### Crystals of space group P3m1: minimum optical phonon frequency and maximum zone-centre phonon frequency without LO shift

The table covers 20 crystals of space group P3m1. Each row gives minimum optical phonon frequency and maximum zone-centre phonon frequency without LO shift as calculated with PBE, using the unnamed plane-wave code.

```
crystal      min. optical phonon at Γ (cm⁻¹)  max. phonon at Γ, no LO shift (cm⁻¹)
MgPbSe2                                 25.1                                 254.1
Al2GaSb2As                              43.8                                 340.0
Ba3SiSe                                 24.2                                 215.4
NiPtSi                                  91.3                                 369.3
Ge5Sn7                                  25.6                                 243.8
GaAlP2                                  91.3                                 425.2
LiYTeSe                                 88.7                                 294.9
AlIn2As3                                29.4                                 346.0
MgZrSeC                                102.4                                 759.6
Al3NiPt                                141.8                                 368.3
Ga3As2N                                 54.1                                 546.8
AlGa5P6                                 49.1                                 440.6
Si5GeC6                                116.2                                 906.8
NbMo3C2N2                              133.4                                 687.9
MgZnO2                                 129.2                                 512.4
Zn2CdHgS4                               29.3                                 316.7
AlB2Sb3                                 35.6                                 568.0
AlGaPN                                  75.8                                 681.7
Mg2Hg2TeSe3                             19.3                                 287.9
Al2InAsP2                               56.5                                 419.2
```

I see a tendency for the maximum zone-centre phonon frequency without LO shift to be higher in crystals whose minimum optical phonon frequency is higher. Compare Al3NiPt with AlGaPN. The minimum optical phonon frequency is 141.8 cm⁻¹ for Al3NiPt and 75.8 cm⁻¹ for AlGaPN. The maximum zone-centre phonon frequency without LO shift is 368.3 cm⁻¹ and 681.7 cm⁻¹. So Al3NiPt has the higher minimum optical phonon frequency and yet the lower maximum zone-centre phonon frequency without LO shift. One more counterexample involves AlB2Sb3 and NiPtSi. For AlB2Sb3 the minimum optical phonon frequency is 35.6 cm⁻¹, and for NiPtSi it is 91.3 cm⁻¹, so NiPtSi has the higher minimum optical phonon frequency, but the maximum zone-centre phonon frequency without LO shift of NiPtSi (369.3 cm⁻¹) is lower than that of AlB2Sb3 (568.0 cm⁻¹). Whether all of these crystals can be made is not something these calculations show, and some exist only on paper.